Using VASP 6.6.1 and r2SCAN, we obtained the band gap and lattice parameter a of 6 crystals of space group Pmmm that contain hydrogen, listed in the table that follows.

```json
[
  {"crystal": "ScNbH2", "band gap (eV)": 0.00, "a (Å)": 3.075},
  {"crystal": "K3NaH4", "band gap (eV)": 3.34, "a (Å)": 3.822},
  {"crystal": "NaAg3H4", "band gap (eV)": 0.00, "a (Å)": 2.987},
  {"crystal": "Cs3NaH4", "band gap (eV)": 2.04, "a (Å)": 4.146},
  {"crystal": "NaLi3H4", "band gap (eV)": 3.95, "a (Å)": 2.968},
  {"crystal": "Rb3NaH4", "band gap (eV)": 2.83, "a (Å)": 3.984}
]
```

The lattice parameter a and the band gap do not appear to be related in any systematic way here. NaAg3H4 and NaLi3H4 have almost the same lattice parameter a (2.987 Å and 2.968 Å) but a clearly different band gap: 0.00 eV against 3.95 eV. The lattice parameter a grows steadily along K3NaH4 3.822 Å, Rb3NaH4 3.984 Å, Cs3NaH4 4.146 Å, as one element is replaced by the next one down its group.